## Computed work function, maximum atomic spin moment and density of states near the Fermi level for a set of films with (11-20) faces that contain antimony

For 6 films with (11-20) faces that contain antimony, the work function, maximum atomic spin moment and density of states near the Fermi level were calculated with PBEsol using VASP. The results are given in the table below.

| crystal | crystal structure | film | work function (eV) | max. spin moment of an atom (μB) | DOS within 0.2 eV of the Fermi level (states/eV per atom) |
|---|---|---|---|---|---|
| CaMn2Sb2(11-20) | P-3m1 | 8.3 Å | 3.942 | 3.375 | 0.916 |
| TiMnSb2(11-20) | – | 8 Å, Ti at the surface | 4.156 | 2.921 | 0.835 |
| MnSb(11-20) | – | 8 Å, Mn at the surface | 4.352 | 3.379 | 0.663 |
| MnSiSb2(11-20) | P3m1 | 8.1 Å | 4.645 | 3.206 | 0.645 |
| Cr2SbTe(11-20) | P-6m2 | 8.0 Å | 4.483 | 3.294 | 0.577 |
| Mn2NiAuSb2(11-20) | R3m | 8.6 Å | 4.422 | 4.044 | 0.442 |

With 4.645 eV, MnSiSb2(11-20) showed the largest work function of all entries. At the other end, the work function of CaMn2Sb2(11-20) was 3.942 eV. Crystals with a higher density of states near the Fermi level generally had a smaller work function, although the trend was not strict. An exception was MnSiSb2(11-20), whose density of states near the Fermi level of 0.645 states/eV per atom exceeded the 0.442 states/eV per atom of Mn2NiAuSb2(11-20), while its work function of 4.645 eV was larger than the 4.422 eV of Mn2NiAuSb2(11-20).